# Comparing band gap and mean nearest-neighbour distance across crystals that contain indium

Below are 13 crystals that contain indium. Their band gap and mean nearest-neighbour distance come from calculations with SCAN in VASP. The column with the mean atomic mass needs no calculation. The formula is enough to find it.

\begin{tabular}{lrrrr}
\hline
crystal & structure & band gap (eV) & mean atomic mass (u) & mean nearest-neighbour distance (Å) \\
\hline
CsInMo2O8 & P-3m1 & 4.6 & 47.30 & 1.909 \\
Y2AlInO6 & R3 & 4.1 & 41.56 & 2.018 \\
ScIn3O6 & Cm & 2.4 & 48.54 & 2.072 \\
AlGa3In2N6 & Cm & 1.3 & 45.82 & 1.961 \\
Ga4In2As3P3 & Cm & 0.8 & 68.85 & 2.430 \\
InAlSb2 & P-4m2 & 0.7 & 96.33 & 2.717 \\
In2AsP & P3m1 & 0.4 & 83.88 & 2.575 \\
InAgSb2 & P-6m2 & 0.0 & 116.55 & 2.913 \\
In2Cu3Ag & P3m1 & 0.0 & 88.02 & 2.638 \\
InAsS2 & P-6m2 & 0.0 & 63.47 & 2.601 \\
InCu2Ag & P-3m1 & 0.0 & 87.45 & 2.689 \\
GaIn2Sb3 & I-4m2 & 0.0 & 110.77 & 2.750 \\
Hf2InAgO6 & P4/mmm & 0.0 & 67.57 & 2.161 \\
\hline
\end{tabular}

In most cases, a larger mean nearest-neighbour distance goes with a higher mean atomic mass. There may be exceptions. Y2AlInO6 does not fit the trend when compared with CsInMo2O8. It has the larger mean nearest-neighbour distance of the two (2.018 Å and 1.909 Å). However, its mean atomic mass is lower (41.56 u and 47.30 u). InAsS2 and Ga4In2As3P3 are also an exception. InAsS2 has the larger mean nearest-neighbour distance (2.601 Å against 2.430 Å), but its mean atomic mass is lower (63.47 u against 68.85 u). The mean nearest-neighbour distance is largest for InAgSb2, at 2.913 Å. It is smallest for CsInMo2O8, at 1.909 Å. Not all of these crystals may be possible to make. Calculations like these cannot tell. Some exist only on paper.